# Crystals that contain mercury and their calculated bulk modulus and formation energy

This table reports calculated bulk modulus and formation energy for 6 crystals that contain mercury. The calculations used PBEsol+D3 in SIESTA 5.4.2.

```
crystal,structure,bulk modulus (GPa),formation energy (eV/atom)
Mg2HgTe2Se,I-4m2,42.9,-0.673
In2HgS4,I-4,38.9,-0.639
MgHgTeSe,Pmm2,47.2,-0.558
CdHgSeS,P3m1,71.7,-0.470
Cd2HgTe2Se,I-4m2,51.1,-0.273
Hg2SeS,P3m1,60.5,-0.221
```

CdHgSeS has the highest bulk modulus in the table (71.7 GPa), and In2HgS4 the lowest bulk modulus (38.9 GPa). The data show a tendency for the formation energy to be higher in crystals whose bulk modulus is higher. Comparing Mg2HgTe2Se with In2HgS4 gives a counterexample. The bulk modulus of Mg2HgTe2Se (42.9 GPa) exceeds that of In2HgS4 (38.9 GPa), while the formation energy of Mg2HgTe2Se (-0.673 eV/atom) is lower than that of In2HgS4 (-0.639 eV/atom).